# Computed mean nearest-neighbour distance and Debye temperature across crystals of space group Imm2 that contain antimony

This entry collects 9 crystals of space group Imm2 that contain antimony. For each one, the mean nearest-neighbour distance and Debye temperature were calculated with MACE-MPA-0, and the runs were done in MACE.

| crystal | mean nearest-neighbour distance (Å) | elastic Debye temperature (K) |
|---|---|---|
| Al3SbAsP | 2.4694 | 354.4 |
| Al4InSbAs4 | 2.5243 | 293.5 |
| Ga3In2Sb5 | 2.7181 | 211.4 |
| B3SbAsP | 2.0722 | 486.6 |
| In3SbN2 | 2.3155 | 229.2 |
| Ga3SbP2 | 2.4283 | 329.5 |
| AlGa6Sb7 | 2.6838 | 237.7 |
| GaIn4Sb5 | 2.7921 | 190.1 |
| AlGa4Sb3As2 | 2.5525 | 256.3 |

The highest Debye temperature in the table belongs to B3SbAsP, at 486.6 K. At the other end, GaIn4Sb5 has the lowest Debye temperature, at 190.1 K. As a rough rule in this set, the larger the mean nearest-neighbour distance, the lower the Debye temperature, with some pairs breaking the pattern. The trend does not hold for Al4InSbAs4 compared with In3SbN2. Although Al4InSbAs4 has the larger mean nearest-neighbour distance, 2.5243 Å against 2.3155 Å, its Debye temperature of 293.5 K is higher than the 229.2 K of In3SbN2. If you separate out the 3 crystals that contain phosphorus, their mean Debye temperature comes to 390.2 K. The remaining crystals have a mean of 236.4 K.

A word of caution: whether all of these crystals can be made is not something these calculations show. Some of them have never left the paper.